# Films with (111) faces: density of states near the Fermi level and work function

The table lists the density of states near the Fermi level and work function of 12 films with (111) faces. All values were calculated with r2SCAN in GPAW 26.7.0. The structures used here come from an earlier relaxation with PBEsol.

```
crystal	crystal structure	film	DOS within 0.2 eV of the Fermi level (states/eV per atom)	work function (eV)
Mo(111)	bcc	5.4 Å	1.1	4.00
Cu(111)	fcc	12.4 Å	0.3	4.90
RuGe2(111)	–	14 Å, Ge at the surface	0.6	4.72
Pd(111)	fcc	11.2 Å	2.1	5.21
Ir(111)	–	11 Å, Ir at the surface	1.1	5.55
Co(111)	fcc	14.0 Å	0.7	5.13
Li3As(111)	Cu3Au type	9.1 Å	0.3	3.76
CoSi2(111)	fluorite	15.3 Å	0.4	5.23
NiAs2(111)	–	10 Å, As at the surface	0.4	4.91
NiSi2(111)	–	12 Å, Si at the surface	0.3	4.64
Nb(111)	bcc	7.6 Å	1.0	3.68
Au(111)	–	12 Å, Au at the surface	0.3	5.16
```

Of all the crystals, Ir(111) has the largest work function. It is 5.55 eV. At the other end stands Nb(111), with 3.68 eV. Sort the crystals by work function. The density of states near the Fermi level then rises and falls without a clear trend. The work function of Pd(111) is 5.21 eV, close to the 5.16 eV of Au(111). The density of states near the Fermi level, however, is 2.1 states/eV per atom for Pd(111) and 0.3 states/eV per atom for Au(111).